For 10 crystals of space group Imma, the mean nearest-neighbour distance and density were computed at the SevenNet-0 level in SevenNet and are listed here. The column for mean atomic mass came from the formula alone, not from the calculations.

```
crystal    mean nearest-neighbour distance (Å)  mean atomic mass (u)  density (g/cm³)
Li2NiCuO4                                 1.94                    25            4.618
ScAlO3                                    1.93                    24            4.068
ScMnCo                                    2.54                    53            6.404
Nb2CN                                     2.21                    53            7.808
YAlO3                                     1.98                    33            5.214
TiTaAl4                                   2.74                    56            5.782
BaHfTi2O7                                 2.03                    48            6.266
MgZnCu                                    2.67                    51            5.525
HfNiMo                                    2.70                   111           11.468
LaAlO3                                    2.03                    43            6.374
```

The mean nearest-neighbour distance was largest for TiTaAl4 (2.74 Å) and smallest for ScAlO3 (1.93 Å). On the whole, the mean atomic mass tended to be higher where the mean nearest-neighbour distance was larger. MgZnCu and Nb2CN went against the tendency. The mean nearest-neighbour distance was larger for MgZnCu (2.67 Å) than for Nb2CN (2.21 Å), while the mean atomic mass of MgZnCu (51 u) was lower than that of Nb2CN (53 u).